**Copper interstitials compared by defect formation energy and maximum shift of a host atom**

For 15 copper interstitials, the defect formation energy and maximum shift of a host atom were calculated with MACE 0.3.16 at the MACE-MPA-0 level and are given in the table.

| crystal | crystal structure | defect | defect formation energy (eV) | max. shift of a host atom (Å) |
|---|---|---|---|---|
| AlAs | zinc blende | Cu interstitial, cell of 55 atoms | 1.027 | 0.1 |
| Ga2AsP | Cm | Cu interstitial, −0.75% biaxial strain in the (11-20) plane, cell of 37 atoms | 1.586 | 0.1 |
| Al2In3P5 | Imm2 | Cu interstitial, cell of 31 atoms | 1.253 | 0.1 |
| Si5Ge2 | Imm2 | Cu interstitial, cell of 29 atoms | 1.163 | 0.1 |
| HfC | zinc blende | Cu interstitial, cell of 33 atoms | −0.408 | 0.1 |
| SiO2 | P4_12_12 | Cu interstitial, cell of 25 atoms | 3.065 | 0.1 |
| Ta2O5 | Cmmm | Cu interstitial, +1.5% biaxial strain in the (001) plane, cell of 43 atoms | 1.648 | 0.1 |
| Na3BrCl2 | P-6m2 | Cu interstitial, cell of 25 atoms | 1.650 | 0.2 |
| MgS | rock salt | Cu interstitial, cell of 33 atoms | 2.239 | 0.3 |
| YN | rock salt | Cu interstitial, cell of 33 atoms | 5.034 | 0.3 |
| CaBr2 | P4_2/mnm | Cu interstitial, cell of 25 atoms | 2.198 | 0.3 |
| Sn3N4 | P6_3/m | Cu interstitial, cell of 29 atoms | 1.196 | 0.7 |
| MgZnO2 | Cm | Cu interstitial, cell of 33 atoms | 3.192 | 0.8 |
| Y3InN4 | Pmmm | Cu interstitial, cell of 33 atoms | 3.670 | 0.8 |
| AlGaIn2O6 | P-6m2 | Cu interstitial, cell of 31 atoms | 3.278 | 1.2 |

There is a tendency for the maximum shift of a host atom to be larger in crystals whose defect formation energy is higher. The trend is broken by the Cu interstitial in SiO2 and the Cu interstitial in Sn3N4. With 3.065 eV, the Cu interstitial in SiO2 has a higher defect formation energy than the Cu interstitial in Sn3N4 with 1.196 eV, but the maximum shift of a host atom of the Cu interstitial in SiO2 (0.1 Å) is smaller than that of the Cu interstitial in Sn3N4 (0.7 Å). With 5.034 eV, the Cu interstitial in YN has the highest defect formation energy in the table, while the Cu interstitial in HfC has the lowest, −0.408 eV. The 3 crystals that contain nitrogen have a mean defect formation energy of 3.300 eV. For the others, the mean is 1.824 eV.